The maximum atomic spin moments of crystals of three elements

The table below gives the maximum atomic spin moments of 8 crystals of three elements, calculated with AM05 in VASP 6.6.1. Each structure had first been relaxed with PBEsol. Mean atomic masses are taken from the formulae and do not come from the calculations.

```
crystal,structure,max. spin moment of an atom (μB),mean atomic mass (u)
Fe4CoPd5,P4/mmm,2.9,81
CoCu4Ru,P4/mmm,1.3,69
VMnAs2,P-3m1,2.4,64
ZnNiO2,P-4m2,1.1,39
Al5CoNi,R3m,0.6,36
K2MnF4,I4/mmm,4.5,30
AlFe2O4,spinel,3.8,29
TiAlO3,R3c,0.9,25
```

The maximum atomic spin moment ranges from 0.6 μB for Al5CoNi to 4.5 μB for K2MnF4. In this table the mean atomic mass and the maximum atomic spin moment show no clear relation.